Computed bulk modulus and elastic constant C11 of crystals of three elements

This memo reports bulk modulus and elastic constant C11 for 15 crystals of three elements. All values come from PET-OMat-S calculations in UPET.

```
crystal	structure	bulk modulus (GPa)	C11 (GPa)
Li3VS4	P-43m	12	29.8
LuTlTe2	R-3m	31	56.4
GaAlSb2	R3m	48	91.7
Cd2SnS3	P-3m1	63	97.7
Ni3Bi3S8	R-3m	65	90.4
Mn6GaBi	P-6m2	71	86.6
CoCu5Sn6	P-3m1	76	111.4
Hf3Ta2Si	P6_3/mmc	133	201.4
ThFe2Si2	I4/mmm	151	271.8
NbAlC2	P6_3mc	152	270.5
MnCr2Fe	P4/mmm	159	240.6
Co2Ni3Ru3	P-4m2	207	285.1
Al2Si2O7	Fd-3m	254	568.1
W3MoN4	P3m1	288	367.4
ReBC	P6_3mc	365	668.3
```

The bulk modulus ranges from 12 GPa for Li3VS4 up to 365 GPa for ReBC. Crystals with a higher bulk modulus mostly have a higher elastic constant C11 as well. The trend fails for Mn6GaBi against GaAlSb2: Mn6GaBi leads in bulk modulus (71 GPa against 48 GPa), but its elastic constant C11 is lower (86.6 GPa against 91.7 GPa). Averaged over the 3 crystals that contain sulfur, the bulk modulus is 47 GPa. The other crystals average 161 GPa.